**Mean nearest-neighbour distance and band gap of films that contain sulfur**

This table records the mean nearest-neighbour distance and band gap obtained for 10 films that contain sulfur. All values were calculated with PBEsol in GPAW 26.7.0.

\begin{tabular}{lrrrr}
\hline
crystal & crystal structure & film & mean nearest-neighbour distance (Å) & band gap (eV) \\
\hline
SnS(010) & Pnma & 8.1 Å & 2.553 & 1.1 \\
NbS2(001) & rutile & 9.9 Å & 2.361 & 0.0 \\
MgS2(11-20) & R-3m & 7.9 Å & 2.235 & 1.1 \\
KBiS2(11-20) & R-3m & 10.2 Å & 2.802 & 1.2 \\
CaS(001) & rock salt & 5.6 Å & 2.772 & 2.6 \\
Pt2Se3S(010) & Cm & 3.7 Å & 2.273 & 0.8 \\
PdS2(010) & Pbca & 11.2 Å & 2.154 & 0.0 \\
ZnCd3Se3S(010) & Cm & 4.2 Å & 2.411 & 2.3 \\
GaInS3(100) & C2/m & 8.0 Å & 2.367 & 1.5 \\
Ge3Sn3S4O8(010) & – & 7 Å, S at the surface & 1.985 & 0.0 \\
\hline
\end{tabular}

The calculated mean nearest-neighbour distance was largest for KBiS2(11-20) (2.802 Å) and smallest for Ge3Sn3S4O8(010) (1.985 Å). As a tendency, the band gap was larger for crystals with a larger mean nearest-neighbour distance.

SnS(010) and GaInS3(100) did not follow this tendency. SnS(010) had the larger mean nearest-neighbour distance of the two (2.553 Å against 2.367 Å), but its band gap of 1.1 eV was smaller than the 1.5 eV of GaInS3(100). Another exception was found for NbS2(001) and MgS2(11-20). The mean nearest-neighbour distance of NbS2(001), 2.361 Å, was larger than that of MgS2(11-20), 2.235 Å, but the band gap of NbS2(001), 0.0 eV, was smaller than that of MgS2(11-20), 1.1 eV.